This section reports density of states near the Fermi level, volume per atom and density of 7 crystals of space group P4mm, computed with LDA in CP2K. LDA usually gives volumes slightly smaller than measured, and hence densities slightly too high. Whether each of these crystals can be synthesised is not shown by calculations of this kind, and some are known only on paper.

| crystal | DOS within 0.2 eV of the Fermi level (states/eV per atom) | volume per atom (Å³) | density (g/cm³) |
|---|---|---|---|
| CoAsO3 | 0.45 | 10.00 | 6.041 |
| CoPO3 | 0.52 | 9.64 | 4.751 |
| CoSbO3 | 0.49 | 10.69 | 7.105 |
| Cd3SnTe2Se2 | 0.26 | 25.19 | 7.162 |
| Zn2HgAsP | 0.37 | 20.11 | 7.222 |
| Fe2SeS | 0.61 | 16.27 | 5.683 |
| AlIn4Sb4P | 0.44 | 25.93 | 6.431 |

Crystals with a higher density tend to have a lower density of states near the Fermi level, though not in every case. A counterexample is CoSbO3 against CoAsO3: its density is higher (7.105 g/cm³ against 6.041 g/cm³), but its density of states near the Fermi level of 0.49 states/eV per atom is higher than the 0.45 states/eV per atom of CoAsO3. Zn2HgAsP has the highest density in this set (7.222 g/cm³). The lowest value is that of CoPO3 (4.751 g/cm³).